Calculated volume per atom and net spin moment per atom for crystals of space group P6_222

The table contains 8 crystals of space group P6_222 together with their volume per atom and net spin moment per atom, which were calculated with PBE in VASP 6.6.1.

```
crystal  volume per atom (Å³)  net moment per atom (μB)
FeNiHg4                  19.5                       0.5
TiMnSn4                  21.6                       0.4
MnMoPb4                  23.5                       0.2
CoCuHg4                  19.6                       0.2
Cd4NiCu                  18.4                       0.0
LuCo2B                   12.7                       0.0
MgNiC                    10.9                       0.0
MgNiB                    11.3                       0.0
```

- Of all the crystals in the table, MnMoPb4 had the largest volume per atom (23.5 Å³), and MgNiC had the smallest volume per atom (10.9 Å³).
- When the crystals were compared, those with a larger net spin moment per atom mostly also had a larger volume per atom.
- The trend was broken by FeNiHg4 and MnMoPb4: although the net spin moment per atom of FeNiHg4 (0.5 μB) was larger than that of MnMoPb4 (0.2 μB), its volume per atom (19.5 Å³) was smaller than that of MnMoPb4 (23.5 Å³).
- Splitting the table into the 4 crystals that contain nickel and the rest gave a mean volume per atom of 15.0 Å³ for the first group and 19.4 Å³ for the second.